Calculated densities of crystals of two elements

The table lists the densities of 11 crystals of two elements, calculated with PBE in the unnamed code. Mean atomic mass is taken from the formula, not from the calculations. PBE usually gives volumes slightly larger than measured, and so densities slightly too low.

| crystal | structure | mean atomic mass (u) | density (g/cm³) |
|---|---|---|---|
| SnH | I4/mmm | 59.9 | 6.38 |
| Si2Sn5 | P-62m | 92.8 | 3.92 |
| CO2 | fluorite | 14.7 | 3.20 |
| Re2C3 | Pm-3m | 81.7 | 11.21 |
| BiP | zinc blende | 120.0 | 5.80 |
| Si2C | P-62m | 22.7 | 3.44 |
| Y3Ir | Pnma | 114.7 | 7.00 |
| InSb | Cmcm | 118.3 | 6.45 |
| ZnRe | CsCl type | 125.8 | 14.85 |
| Rb2Si | P4_2/mnm | 66.3 | 2.06 |
| VO3 | I4/mmm | 24.7 | 5.17 |

- Range of the density: from 2.06 g/cm³ for Rb2Si to 14.85 g/cm³ for ZnRe.
- Where the density is higher, the mean atomic mass is usually higher too.
- Re2C3 runs against this: its density is higher than that of BiP (11.21 g/cm³ against 5.80 g/cm³), yet its mean atomic mass is lower (81.7 u against 120.0 u).
- BiP has heavier atoms than Re2C3 and is still less dense. Its volume per atom is 34.37 Å³, that of Re2C3 12.11 Å³, and this settles it.